Films with (001) faces: surface energy, density of states near the Fermi level and work function

We calculated the surface energy, density of states near the Fermi level and work function for 17 films with (001) faces, using PBE in Quantum ESPRESSO, and collected the results in the table that follows.

```
crystal       crystal structure    film  surface energy (J/m²)  DOS within 0.2 eV of the Fermi level (states/eV per atom)  work function (eV)
Au(001)                     bcc   8.3 Å                  1.055                                                      0.319               4.912
Ta2NbC3(001)               Immm  14.3 Å                  3.341                                                      0.425               4.110
TiAl4(001)                 Immm   7.0 Å                  1.327                                                      1.032               4.608
Hf2TiN3(001)               Immm   4.7 Å                  2.870                                                      0.764               3.718
Ti4NbN5(001)               Immm   7.6 Å                  2.625                                                      0.616               3.102
HfC(001)              rock salt  16.3 Å                  1.712                                                      0.124               4.133
TiSi2(001)                 Cmcm   8.9 Å                  1.596                                                      0.362               4.477
In(001)                  I4/mmm   6.9 Å                  0.360                                                      0.584               4.060
Al5Cd(001)                 P2/m  14.4 Å                  0.782                                                      0.410               4.038
LaNiSi2(001)               Cmcm   4.1 Å                  1.320                                                      0.836               3.659
NbV2Si6(001)               C222  19.3 Å                  2.203                                                      0.609               4.236
Ag(001)                     fcc   6.2 Å                  0.855                                                      0.363               4.326
Fe(001)                     bcc   4.3 Å                  2.457                                                      1.220               3.824
Tc(001)                     fcc   9.7 Å                  2.970                                                      1.227               4.520
Pd(001)                     fcc   7.9 Å                  1.567                                                      2.208               5.081
TiSe(001)                  Pnma   6.3 Å                  0.775                                                      0.968               3.989
Mg2Zn(001)                 C2/c  12.4 Å                  0.577                                                      0.359               3.815
```

Of all the crystals here, the work function is largest for Pd(001) (5.081 eV) and smallest for Ti4NbN5(001) (3.102 eV). Sorting by surface energy leaves the work functions scattered, so for this set there is no clear link between them.